The density of states near the Fermi level and Fermi velocity of 9 crystals of space group P4/mmm were computed with GPAW, using LDA, and are shown in the following table. Before these calculations, all structures were relaxed with PBE. The mean atomic mass column needs no calculation, since it follows from the formula alone.

```
crystal  DOS within 0.2 eV of the Fermi level (states/eV per atom)  mean Fermi velocity (×10⁵ m/s)  mean atomic mass (u)
AlCuPt2                                                      0.195                            5.92                   120
Al2CuAg                                                      0.355                            9.28                    56
HfCrN2                                                       0.360                            5.66                    65
ZrCrN2                                                       0.387                            5.34                    43
TiCrN2                                                       0.495                            4.18                    32
MnAl2Ag                                                      0.497                            3.80                    54
FeNi                                                         0.686                            4.30                    57
FePt                                                         0.702                            4.82                   125
TaRuC2                                                       0.814                            2.47                    77
```

No crystal in the table exceeds the Fermi velocity of Al2CuAg, which is 9.28 ×10⁵ m/s, and none falls below that of TaRuC2, which is 2.47 ×10⁵ m/s. Crystals with a higher density of states near the Fermi level mostly have a lower Fermi velocity.

Compare FePt with TiCrN2. The density of states near the Fermi level of FePt is higher (0.702 states/eV per atom against 0.495 states/eV per atom), while its Fermi velocity is higher (4.82 ×10⁵ m/s against 4.18 ×10⁵ m/s), contrary to the tendency. The Fermi velocity rises throughout the series TiCrN2 4.18 ×10⁵ m/s, ZrCrN2 5.34 ×10⁵ m/s, HfCrN2 5.66 ×10⁵ m/s, in which one element is taken from one row further down the same group each time.